# Films with (11-20) faces and their mean nearest-neighbour distance, band gap and ionisation energy

Calculations with VASP 6.6.1 at the PBE level have now been completed for 10 films with (11-20) faces, and the table gives their mean nearest-neighbour distance, band gap and ionisation energy.

| crystal | crystal structure | film | mean nearest-neighbour distance (Å) | band gap (eV) | ionisation energy (eV) |
|---|---|---|---|---|---|
| Al2Ga2InSb5(11-20) | R3m | 6.7 Å | 2.71 | 0.16 | 4.73 |
| Bi(11-20) | R-3m | 6.9 Å | 2.95 | 0.17 | 4.43 |
| Al4InSb5(11-20) | R3m | 8.9 Å | 2.70 | 0.80 | 4.80 |
| AlGaAsN(11-20) | P3m1 | 7.1 Å | 2.03 | 0.86 | 4.87 |
| Y2Te2O(11-20) | P-6m2 | 8.0 Å | 2.63 | 0.89 | 4.27 |
| GdAgS2(11-20) | R3m | 8.8 Å | 2.52 | 0.90 | 4.73 |
| CaBe2CS(11-20) | P3m1 | 5.1 Å | 1.94 | 1.26 | 3.33 |
| CsMgICl2(11-20) | – | 7 Å, I at the surface | 2.78 | 3.44 | 5.96 |
| CsKBr2(11-20) | R-3m | 7.5 Å | 3.38 | 3.52 | 5.23 |
| CaClF(11-20) | P6_3/mmc | 7.8 Å | 2.43 | 5.29 | 7.06 |

Here, mean nearest-neighbour distance seems unrelated to ionisation energy. For mean nearest-neighbour distance, the range runs from 1.94 Å for CaBe2CS(11-20) up to 3.38 Å for CsKBr2(11-20).